### Table of calculated Young's modulus, minimum optical phonon frequency and transverse speed of sound: crystals that contain nitrogen

This table gives calculated values, not measured ones: the Young's modulus, minimum optical phonon frequency and transverse speed of sound of 19 crystals that contain nitrogen, obtained with PET-MAD-S 1.6 in UPET.

```
crystal      structure  Young's modulus (GPa)  min. optical phonon at Γ (cm⁻¹)  transverse speed of sound (km/s)
Ga2In2SbN3          Pm                    112                            47.16                             2.524
Al2GaAs2N         P3m1                    109                            63.65                             3.102
Al2GaSb2N           Cm                     94                            71.91                             2.718
TaW2N3           P-6m2                    326                            75.80                             2.795
Ta4CN             P31m                    329                            81.55                             2.888
YGa4N5            R-3m                    283                            81.61                             3.961
Hf2Ti3Mo3N8         Pm                    309                            82.63                             3.616
CdGeN2             R3m                    136                            93.88                             2.813
Sc5GaN6           C2/m                    363                            99.70                             5.625
Sc4AsN3             Cm                     70                           100.32                             2.669
Hf3C2N            C2/m                    406                           105.81                             3.616
Ta2WCN2          P-6m2                    448                           107.37                             3.486
Hf5CN4            C2/m                    360                           107.88                             3.291
Ti2MoCN2          P3m1                    328                           112.68                             4.424
Ti8CN3            P2/m                    300                           131.18                             4.990
Zr6CN3              R3                    283                           159.46                             4.124
TiNb5N6            R32                    448                           186.72                             4.905
Ti4CN3            Pmmm                    405                           187.34                             5.599
B8PN7               Cm                    721                           304.94                             9.631
```

Crystals with a higher minimum optical phonon frequency mostly have a higher transverse speed of sound as well. Counter to this tendency, the transverse speed of sound of Sc4AsN3 (2.669 km/s) is lower than that of Al2GaAs2N (3.102 km/s), even though the minimum optical phonon frequency of Sc4AsN3 is higher (100.32 cm⁻¹ vs 63.65 cm⁻¹). B8PN7 has the highest minimum optical phonon frequency in the table, at 304.94 cm⁻¹, and Ga2In2SbN3 the lowest, at 47.16 cm⁻¹. A close match in minimum optical phonon frequency (99.70 cm⁻¹ for Sc5GaN6, 100.32 cm⁻¹ for Sc4AsN3) comes with a clear difference in transverse speed of sound (5.625 km/s for Sc5GaN6, 2.669 km/s for Sc4AsN3). Among the 5 crystals that contain gallium, the mean minimum optical phonon frequency is 72.81 cm⁻¹, against 131.25 cm⁻¹ for all other entries.